Work function and surface energy across films that contain cobalt

We calculate the work function and surface energy of 13 films that contain cobalt with PBE in CP2K and collect the values in the table below.

```
crystal        crystal structure    film  work function (eV)  surface energy (J/m²)
CoPtSi2(001)                P2_1   4.7 Å               5.042                  0.847
CoIrSi2(001)                P2_1   9.2 Å               4.781                  1.607
CoCu(100)                   C2/m   4.1 Å               4.699                  1.551
CoCuGe2(100)              Pmn2_1   7.1 Å               4.538                  1.305
CoPtSiGe(100)               P2_1   8.9 Å               4.482                  0.593
GaCo2As(001)                P2_1   9.4 Å               4.481                  1.071
CoIrSiGe(001)               P2_1  14.3 Å               4.470                  1.398
CdCo2Si(110)              P4/mmm   5.9 Å               4.420                  1.562
CoNiGe2(010)              Pmc2_1  11.9 Å               4.416                  1.809
Co2Pd(110)                I4/mmm   7.5 Å               4.398                  1.976
CoMoSi(110)         half-Heusler   9.8 Å               4.396                  1.866
CoB(100)                    Pnma  10.3 Å               3.741                  3.066
Zr4CoAu(100)                I422  13.3 Å               3.188                  1.686
```

A higher surface energy tends to go with a smaller work function. CoIrSi2(001) and GaCo2As(001) go against this tendency: CoIrSi2(001) has the higher surface energy (1.607 J/m² against 1.071 J/m²), yet its work function is larger (4.781 eV against 4.481 eV). The work function peaks at 5.042 eV for CoPtSi2(001) and bottoms out at 3.188 eV for Zr4CoAu(100).